# The minimum direct gaps of crystals of space group R3m

Calculated minimum direct gaps are given for 7 crystals of space group R3m. The calculations were done with HSE06@PBE in GPAW 26.7.0. The crystal structures were relaxed beforehand with PBEsol. This is a different method. The mean atomic mass was not calculated here. It is given by the chemical formula alone.

```
crystal  minimum direct gap (eV)  mean atomic mass (u)
KClO3                        6.8                 24.51
KBrO3                        4.9                 33.40
SiC3                         4.2                 16.03
KIO3                         3.0                 42.80
Al2AsP                       3.0                 39.96
Tl3SbS3                      1.8                118.73
HgPbSeS                      1.2                129.71
```

A tendency is seen between minimum direct gap and mean atomic mass. Where the minimum direct gap is larger, the mean atomic mass is mostly lower. One exception is KClO3 compared with SiC3: KClO3 has the larger minimum direct gap of the two (6.8 eV against 4.2 eV), yet its mean atomic mass is higher (24.51 u against 16.03 u). A steady fall in minimum direct gap is seen down the group: KClO3 6.8 eV, KBrO3 4.9 eV, KIO3 3.0 eV. Only one element is changed.